Let us work through a set of 12 films that contain chlorine. Their electron affinity, band gap and ionisation energy were calculated with GPAW at the PBE level and are listed below. Before these calculations, the crystal structures had been relaxed with PBEsol.

\begin{tabular}{lrrrrr}
\hline
crystal & crystal structure & film & electron affinity (eV) & band gap (eV) & ionisation energy (eV) \\
\hline
SrCl2(010) & Pnnm & 10.0 Å & 2.4 & 5.1 & 7.51 \\
CsCl(110) & rock salt & 14.6 Å & 1.2 & 4.3 & 5.47 \\
PbCl2(010) & Pnma & 4.5 Å & 4.0 & 3.2 & 7.13 \\
Li2AgCl3(010) & Immm & 7.9 Å & 2.5 & 3.0 & 5.54 \\
LiAgCl2(11-20) & R-3m & 7.4 Å & 3.2 & 2.6 & 5.83 \\
LiAg2BrCl2(11-20) & P3m1 & 5.8 Å & 4.2 & 2.1 & 6.35 \\
Zn2NCl(100) & Pna2\_1 & 9.1 Å & 3.8 & 1.9 & 5.69 \\
Ca2SbCl(11-20) & P3m1 & 4.6 Å & 2.7 & 1.5 & 4.14 \\
Al2Ga2AsP2Cl3(100) & – & 10 Å, As at the surface & 4.0 & 1.3 & 5.34 \\
AgCl(110) & rock salt & 21.2 Å & 4.5 & 0.9 & 5.41 \\
Cu2BrCl(010) & Pmc2\_1 & 19.9 Å & 4.1 & 0.9 & 5.00 \\
Hg2P3Cl(001) & C2/c & 11.2 Å & 4.7 & 0.4 & 5.09 \\
\hline
\end{tabular}

If we sort by band gap, SrCl2(010) comes out on top with 5.1 eV and Hg2P3Cl(001) ends up last with 0.4 eV. In most rows, the electron affinity is smaller when the band gap is larger. This is a tendency rather than a strict rule. An exception appears with PbCl2(010) and Ca2SbCl(11-20). Although PbCl2(010) has the larger band gap (3.2 eV against 1.5 eV), its electron affinity of 4.0 eV is larger than the 2.7 eV of Ca2SbCl(11-20).